We calculated the volume per atom and density of 13 crystals that contain lithium with PET-OMat-S, using UPET, and list them in the following table. The mean atomic mass is taken from the formulas. It is not an output of the calculations.

\begin{tabular}{lrrrr}
\hline
crystal & structure & volume per atom (Å³) & density (g/cm³) & mean atomic mass (u) \\
\hline
LiO & P-62m & 8.41 & 2.3 & 11 \\
Li7NbO6 & R3 & 9.49 & 3.0 & 17 \\
LiAl3 & Cu3Au type & 16.25 & 2.2 & 22 \\
LiMnS2 & R-3m & 16.15 & 3.2 & 31 \\
Li2TaVO6 & R-3 & 10.17 & 5.6 & 34 \\
CsLiCuF4 & P4/mmm & 16.57 & 4.0 & 40 \\
Li2ZnCdP2 & R3m & 17.54 & 4.0 & 42 \\
Li2Fe2SbP & P4mm & 15.47 & 5.0 & 46 \\
Li2CdSn & Heusler & 19.02 & 5.3 & 61 \\
Li3Sc2AlAs3I3 & P31m & 25.00 & 4.1 & 62 \\
Li2AgPb & F-43m & 19.24 & 7.1 & 82 \\
Li2GaInI6 & Fm-3m & 42.11 & 3.8 & 96 \\
LiAu2Sb2 & I4/mmm & 25.34 & 8.4 & 129 \\
\hline
\end{tabular}

The largest volume per atom in the table belongs to Li2GaInI6 (42.11 Å³), the smallest volume per atom to LiO (8.41 Å³). Crystals with a larger volume per atom tend to have a higher mean atomic mass as well. Compared with Li2TaVO6, LiAl3 has a larger volume per atom (16.25 Å³ versus 10.17 Å³) and yet a lower mean atomic mass (22 u versus 34 u). For Li3Sc2AlAs3I3 and LiAu2Sb2, the volume per atom is almost the same, 25.00 Å³ and 25.34 Å³, whereas the mean atomic mass is clearly different, 62 u and 129 u.